Below are the surface energy and electron affinity of 9 films with (100) faces that contain arsenic. They were calculated with r2SCAN. The program was VASP.

| crystal | crystal structure | film | surface energy (J/m²) | electron affinity (eV) |
|---|---|---|---|---|
| GaAlAs2(100) | Pmn2_1 | 6.1 Å | 0.8 | 4.853 |
| AlGa2Sb2As(100) | Imm2 | 8.6 Å | 0.6 | 4.139 |
| CuAsS(100) | Pnma | 16.9 Å | 0.5 | 4.205 |
| In3SbAs2(100) | I-4m2 | 6.6 Å | 0.5 | 4.392 |
| In5As4P(100) | I-4m2 | 4.3 Å | 0.5 | 3.507 |
| Ga6Sb2AsP3(100) | C2 | 18.4 Å | 0.6 | 4.059 |
| KNa2AsO4(100) | I-42m | 8.6 Å | 0.6 | 2.689 |
| Al2GaAs3(100) | Imm2 | 12.1 Å | 0.8 | 4.125 |
| KAg2AsO4(100) | I-42m | 5.9 Å | 0.4 | 4.224 |

GaAlAs2(100) has the largest electron affinity in the table, at 4.853 eV. KNa2AsO4(100) has the smallest, at 2.689 eV. Knowing the electron affinity of a crystal here says little about its surface energy. The electron affinity is almost equal for AlGa2Sb2As(100) (4.139 eV) and Al2GaAs3(100) (4.125 eV). The surface energy is not. It is 0.6 J/m² for AlGa2Sb2As(100) and 0.8 J/m² for Al2GaAs3(100).